The table below lists 15 elemental crystals with their shear modulus, transverse speed of sound and volume per atom, all calculated with r2SCAN in GPAW 26.7.0.

```
crystal  structure  shear modulus (GPa)  transverse speed of sound (km/s)  volume per atom (Å³)
C             Ia-3               540.25                             12.28                 5.580
C         P4_32_12               512.64                             11.99                 5.593
C              R-3               502.28                             11.88                 5.608
Cu             hcp                53.41                              2.42                11.591
Ru             hcp               203.72                              4.06                13.572
Mo             bcc               125.12                              3.51                15.692
Ti          P6/mmm                71.36                              3.90                16.974
Si            Ia-3                76.12                              5.48                18.426
Ge           Pm-3m                30.68                              2.21                19.111
Si        P6_3/mmc                67.41                              5.41                20.219
Si          I4/mmm                50.49                              4.81                21.346
Tl             bcc                 5.41                              0.69                29.721
Te          P3_221                11.62                              1.41                35.730
Te          P3_121                11.98                              1.42                36.015
Ba             bcc                 6.09                              1.32                65.417
```

There is a general tendency for the volume per atom to be smaller in crystals whose shear modulus is higher. An exception appears with Si (Ia-3) and Cu. The volume per atom of Si (Ia-3) is larger (18.426 Å³, against 11.591 Å³ for Cu), even though Si (Ia-3) has the higher shear modulus (76.12 GPa, against 53.41 GPa).

The shear modulus ranges from 5.41 GPa for Tl up to 540.25 GPa for C (Ia-3). Averaged over the 3 crystals that contain carbon, the shear modulus is 518.39 GPa, compared with 59.45 GPa for the remaining crystals.